For 17 crystals that contain copper I calculated the density and volume per atom with EAM, using LAMMPS 22 Jul 2025. The results are in the table. The mean atomic mass in the table is not a calculated result. It follows from the formula.

```json
[
  {"crystal": "Al5Cu4Ag3", "structure": "Cmm2", "density (g/cm³)": 6.256, "mean atomic mass (u)": 59.4, "volume per atom (Å³)": 15.8},
  {"crystal": "Ti3Cu4", "structure": "I4/mmm", "density (g/cm³)": 6.537, "mean atomic mass (u)": 56.8, "volume per atom (Å³)": 14.4},
  {"crystal": "TiCu2Ag", "structure": "F-43m", "density (g/cm³)": 7.721, "mean atomic mass (u)": 70.7, "volume per atom (Å³)": 15.2},
  {"crystal": "TiCu7", "structure": "P-6m2", "density (g/cm³)": 8.045, "mean atomic mass (u)": 61.6, "volume per atom (Å³)": 12.7},
  {"crystal": "TiNiCu6", "structure": "Pmm2", "density (g/cm³)": 8.085, "mean atomic mass (u)": 61.0, "volume per atom (Å³)": 12.5},
  {"crystal": "Ni2Cu3", "structure": "Immm", "density (g/cm³)": 8.843, "mean atomic mass (u)": 61.6, "volume per atom (Å³)": 11.6},
  {"crystal": "CoCu", "structure": "C2/m", "density (g/cm³)": 8.858, "mean atomic mass (u)": 61.2, "volume per atom (Å³)": 11.5},
  {"crystal": "Co2Ni3Cu2", "structure": "Cm", "density (g/cm³)": 8.903, "mean atomic mass (u)": 60.1, "volume per atom (Å³)": 11.2},
  {"crystal": "Co2Cu3Ag", "structure": "Pm", "density (g/cm³)": 9.050, "mean atomic mass (u)": 69.4, "volume per atom (Å³)": 12.7},
  {"crystal": "CuAg3", "structure": "Cu3Au type", "density (g/cm³)": 10.171, "mean atomic mass (u)": 96.8, "volume per atom (Å³)": 15.8},
  {"crystal": "FeNiCu5Pt", "structure": "Amm2", "density (g/cm³)": 11.145, "mean atomic mass (u)": 78.4, "volume per atom (Å³)": 11.7},
  {"crystal": "Cu4Ag3Pt", "structure": "Pmm2", "density (g/cm³)": 11.187, "mean atomic mass (u)": 96.6, "volume per atom (Å³)": 14.3},
  {"crystal": "Cu2Au", "structure": "cubic Laves", "density (g/cm³)": 13.222, "mean atomic mass (u)": 108.0, "volume per atom (Å³)": 13.6},
  {"crystal": "NiCu2Pt", "structure": "F-43m", "density (g/cm³)": 13.356, "mean atomic mass (u)": 95.2, "volume per atom (Å³)": 11.8},
  {"crystal": "CuPt", "structure": "C2", "density (g/cm³)": 16.760, "mean atomic mass (u)": 129.3, "volume per atom (Å³)": 12.8},
  {"crystal": "CuPt2", "structure": "I4/mcm", "density (g/cm³)": 18.341, "mean atomic mass (u)": 151.2, "volume per atom (Å³)": 13.7},
  {"crystal": "CuPt3", "structure": "Cu3Au type", "density (g/cm³)": 19.357, "mean atomic mass (u)": 162.2, "volume per atom (Å³)": 13.9}
]
```

On the whole, the density is higher where the mean atomic mass is higher. I note TiCu2Ag against Co2Ni3Cu2 as an exception: the mean atomic mass is 70.7 u vs. 60.1 u, so the mean atomic mass of TiCu2Ag is higher, while its density, 7.721 g/cm³, is lower than the 8.903 g/cm³ I get for Co2Ni3Cu2. Although the atoms of TiCu2Ag are heavier than those of Co2Ni3Cu2, TiCu2Ag is less dense. The reason is the volume per atom: 15.2 Å³ for TiCu2Ag against 11.2 Å³ for Co2Ni3Cu2. Density is mean atomic mass divided by that volume. CuPt3 has the highest density in the table, 19.357 g/cm³, and Al5Cu4Ag3 has the lowest density, 6.256 g/cm³. The 6 crystals that contain platinum have a mean density of 15.024 g/cm³, the others one of 8.699 g/cm³.